### Degree of spin polarisation near the Fermi level, formation energy and net spin moment per atom in crystals of three elements

For 7 crystals of three elements I computed the degree of spin polarisation near the Fermi level, formation energy and net spin moment per atom using PBEsol as implemented in VASP. The values are collected below.

| crystal | degree of spin polarisation (%) | formation energy (eV/atom) | net moment per atom (μB) |
|---|---|---|---|
| Gd2Pd2Pb (P4/mbm) | 3.95 | -0.8390 | 2.8 |
| TiMnN2 (P6_3/mmc) | 9.21 | -1.0582 | 0.6 |
| HfMnB (P-62m) | 26.17 | -0.5761 | 0.5 |
| Co5NiRu2 (P4/mmm) | 28.78 | 0.1196 | 0.8 |
| LaFe2Pb2 (I4/mmm) | 37.62 | 0.1221 | 1.0 |
| Fe5Ni4Pt (P4/mmm) | 46.16 | -0.0508 | 1.6 |
| Mn3NiAs (P4/mmm) | 50.14 | 0.7830 | 2.1 |

- On the whole, the formation energy is higher where the degree of spin polarisation near the Fermi level is higher.
- TiMnN2 does not fit this: its degree of spin polarisation near the Fermi level is higher than that of Gd2Pd2Pb (9.21 % against 3.95 %), yet its formation energy is lower (-1.0582 eV/atom against -0.8390 eV/atom).
- The highest formation energy here belongs to Mn3NiAs, at 0.7830 eV/atom. At the other end is TiMnN2, with -1.0582 eV/atom.